### Crystals of two elements and their longitudinal speed of sound, mean nearest-neighbour distance and transverse speed of sound

The numbers below are calculated, not measured. They give longitudinal speed of sound, mean nearest-neighbour distance and transverse speed of sound for 15 crystals of two elements, from MACE-MPA-0 runs in MACE.

| crystal | longitudinal speed of sound (km/s) | mean nearest-neighbour distance (Å) | transverse speed of sound (km/s) |
|---|---|---|---|
| VSi2 (P6_422) | 9.492 | 2.47 | 5.629 |
| MgS (rock salt) | 7.293 | 2.61 | 4.322 |
| Si7C (P-43m) | 7.312 | 2.12 | 3.959 |
| NbMo3 (R-3m) | 6.597 | 2.76 | 3.225 |
| Al3Co (R-3m) | 6.110 | 2.53 | 3.201 |
| HfS (WC type) | 5.368 | 2.61 | 3.092 |
| MgRh (CsCl type) | 5.165 | 2.71 | 2.888 |
| Co3Pd2 (C2/m) | 5.376 | 2.54 | 2.802 |
| Ni2Cu3 (C2/m) | 5.132 | 2.50 | 2.634 |
| PdIr (P4/mmm) | 4.915 | 2.74 | 2.554 |
| GaIr3 (Cu3Au type) | 4.890 | 2.74 | 2.427 |
| PtSi (Pnma) | 4.799 | 2.43 | 2.327 |
| AlPd8 (I4/mmm) | 4.471 | 2.74 | 2.071 |
| Al3Pt (Cu3Au type) | 4.735 | 2.75 | 1.824 |
| In4Pd (Ccce) | 2.538 | 2.80 | 0.877 |

The transverse speed of sound ranges from 0.877 km/s for In4Pd to 5.629 km/s for VSi2. There is a rough trend. A higher longitudinal speed of sound mostly comes with a higher transverse speed of sound. It doesn't hold for every pair. Si7C has a longitudinal speed of sound of 7.312 km/s and MgS one of 7.293 km/s. Still, the transverse speed of sound of Si7C (3.959 km/s) is lower than that of MgS (4.322 km/s). I split the table. The 3 crystals that contain silicon average 3.972 km/s in transverse speed of sound. The remaining ones average 2.660 km/s.